Calculated density and volume per atom are tabulated for 17 crystals that contain rubidium. Calculations were done with PBEsol in VASP 6.6.1. The mean atomic mass is not a calculated result. It follows from the formula. These calculations do not establish that every crystal listed can be made. Some of them exist only on paper.

\begin{tabular}{lrrr}
\hline
crystal & mean atomic mass (u) & density (g/cm³) & volume per atom (Å³) \\
\hline
Rb3Sr (Cu3Au type) & 86.0 & 1.89 & 75.4 \\
RbBr (zinc blende) & 82.7 & 2.45 & 56.0 \\
RbBr (I4/mmm) & 82.7 & 3.41 & 40.3 \\
RbBr (NiAs type) & 82.7 & 3.41 & 40.2 \\
RbBr (Amm2) & 82.7 & 3.91 & 35.1 \\
RbCl (rock salt) & 60.5 & 2.86 & 35.1 \\
RbBr (CsCl type) & 82.7 & 4.05 & 33.9 \\
RbZn (Fd-3m) & 75.4 & 3.70 & 33.9 \\
RbK2Cl3 (P-3m1) & 45.0 & 2.33 & 32.0 \\
RbCl (CsCl type) & 60.5 & 3.41 & 29.5 \\
Rb2AuAs6 (Fm-3m) & 90.8 & 6.28 & 24.0 \\
RbK2YF6 (I4mm) & 36.7 & 2.75 & 22.1 \\
CsRb2MoF6 (Fm-3m) & 51.4 & 3.93 & 21.7 \\
RbK2YF6 (Fm-3m) & 36.7 & 2.85 & 21.4 \\
Rb2InBiF6 (I4/m) & 60.9 & 4.82 & 21.0 \\
Rb2YInF6 (Fm-3m) & 48.9 & 3.90 & 20.8 \\
RbBH4 (C222) & 16.7 & 2.18 & 12.7 \\
\hline
\end{tabular}

The volume per atom ranges from 12.7 Å³ for RbBH4 to 75.4 Å³ for Rb3Sr. A tendency is seen: as the mean atomic mass rises, the volume per atom mostly rises with it. The trend is not followed by Rb2AuAs6 and RbCl (rock salt). The mean atomic mass of Rb2AuAs6 is higher (90.8 u, against 60.5 u for RbCl (rock salt)), while the volume per atom of Rb2AuAs6, at 24.0 Å³, is smaller than the 35.1 Å³ of RbCl (rock salt). The tendency is also broken by Rb2InBiF6 and RbK2Cl3. The mean atomic mass of Rb2InBiF6 is higher than that of RbK2Cl3 (60.9 u compared with 45.0 u), yet Rb2InBiF6 shows a smaller volume per atom (21.0 Å³ compared with 32.0 Å³). The 5 crystals that contain fluorine have a mean volume per atom of 21.4 Å³, the others a mean of 37.3 Å³.